The table lists the formation energy and mean nearest-neighbour distance of 12 crystals that contain niobium, calculated with BEEF-vdW in VASP 6.6.1.

| crystal | formation energy (eV/atom) | mean nearest-neighbour distance (Å) |
|---|---|---|
| NbGaO4 (C2/m) | -2.3778 | 1.896 |
| LuNbO4 (I4_1/a) | -3.2106 | 1.955 |
| TaNbVN3 (P-6) | -1.0029 | 2.065 |
| Sr2NbAlO6 (Fm-3m) | -3.0914 | 2.111 |
| BaNaNb2O6 (P4/mmm) | -2.7541 | 2.198 |
| HfNb3N4 (I4/mmm) | -1.1050 | 2.225 |
| NbAl5Ni4 (P4/mmm) | -0.6081 | 2.540 |
| TiNbSi4 (F222) | -0.5347 | 2.547 |
| NbAs (I4_1md) | -0.6293 | 2.635 |
| Nb3Co2Cu (P4/mmm) | 0.0069 | 2.684 |
| NbMo2Te4Se2 (P3m1) | -0.4289 | 2.706 |
| ZrTa8Nb (P-1) | 0.0535 | 2.863 |

The mean nearest-neighbour distance ranges from 1.896 Å for NbGaO4 to 2.863 Å for ZrTa8Nb. On the whole, the formation energy and the mean nearest-neighbour distance rise together: where the formation energy is higher, the mean nearest-neighbour distance is mostly larger too. One counterexample is NbGaO4, whose formation energy of -2.3778 eV/atom is higher than that of Sr2NbAlO6 (-3.0914 eV/atom), although its mean nearest-neighbour distance, 1.896 Å, is smaller than the 2.111 Å of Sr2NbAlO6. TaNbVN3 and BaNaNb2O6 also go against the trend. TaNbVN3 has the higher formation energy of the two, -1.0029 eV/atom against -2.7541 eV/atom, and still its mean nearest-neighbour distance is smaller, with 2.065 Å for TaNbVN3 and 2.198 Å for BaNaNb2O6.

Some of the crystals considered here exist only on paper, and calculations like these do not show whether all of them can be made.